# Computed bulk modulus and elastic constant C11 of crystals that contain silicon

For 10 crystals that contain silicon I ran MACE-MPA-0 calculations in MACE 0.3.16. The table gives the resulting bulk modulus and elastic constant C11.

\begin{tabular}{lrr}
\hline
crystal & bulk modulus (GPa) & C11 (GPa) \\
\hline
SiGeO4 (P-42\_1m) & 243.79 & 342 \\
Mg2HfSiO6 (R3) & 148.20 & 319 \\
BaCaAl4Si2Pb2 (P3m1) & 42.75 & 65 \\
Ca6AuSiN2 (Fm-3m) & 55.58 & 95 \\
YAg3Si2 (P6/mmm) & 89.79 & 136 \\
Ti2Co3Si4 (P-3m1) & 154.92 & 222 \\
HfTiSi2O8 (I-4m2) & 211.95 & 365 \\
TaNbSi2 (R-3m) & 114.77 & 236 \\
SiPbC2 (P3m1) & 158.79 & 219 \\
CoNiSi (half-Heusler) & 139.81 & 151 \\
\hline
\end{tabular}

- The bulk modulus is highest for SiGeO4, with 243.79 GPa, and lowest for BaCaAl4Si2Pb2, with 42.75 GPa.
- Where the bulk modulus is higher, the elastic constant C11 is mostly higher as well.
- One exception: SiPbC2 has a higher bulk modulus than Mg2HfSiO6, 158.79 GPa against 148.20 GPa, but its elastic constant C11 is lower, 219 GPa against 319 GPa.
- Averaged over the 3 crystals that contain oxygen, the bulk modulus is 201.31 GPa. For the others it is 108.06 GPa.

Some of these crystals exist only on paper. Whether all of them can be made is not something these calculations show.